Values of lattice parameter a and minimum direct gap for crystals of space group Fm-3m that contain oxygen

The lattice parameter a and minimum direct gap shown here for 11 crystals of space group Fm-3m that contain oxygen come from r2SCAN calculations run in VASP. The mean atomic mass is taken from the formula rather than from the calculations.

```
crystal     a (Å)  minimum direct gap (eV)  mean atomic mass (u)
Ca2ZrHfO6  8.1834                    4.060                 44.59
Ca2ZrSnO6  8.1347                    4.530                 38.61
ZrSn2PbO6  8.3676                    2.153                 63.18
K2NbSbO6   7.9918                    2.879                 38.89
Ca3WO6     8.1981                    3.281                 40.01
NaLaTi2O6  7.7498                    2.239                 35.36
CaSn2PbO6  8.1070                    2.402                 58.07
CaPb2TeO6  8.2637                    3.058                 67.81
NaHf2BiO6  8.1435                    1.414                 68.49
ZrSnPb2O6  8.2386                    3.033                 72.03
Sr2VAlO6   7.5978                    1.611                 34.92
```

There is a general tendency here: the mean atomic mass is mostly higher where the lattice parameter a is larger. Compare ZrSn2PbO6 with NaHf2BiO6. Although the lattice parameter a of ZrSn2PbO6 is larger (8.3676 Å against 8.1435 Å), its mean atomic mass is lower, at 63.18 u against 68.49 u. Ca2ZrSnO6 and NaHf2BiO6 nearly match in lattice parameter a (8.1347 Å and 8.1435 Å), while their values of mean atomic mass, 38.61 u and 68.49 u, are clearly apart.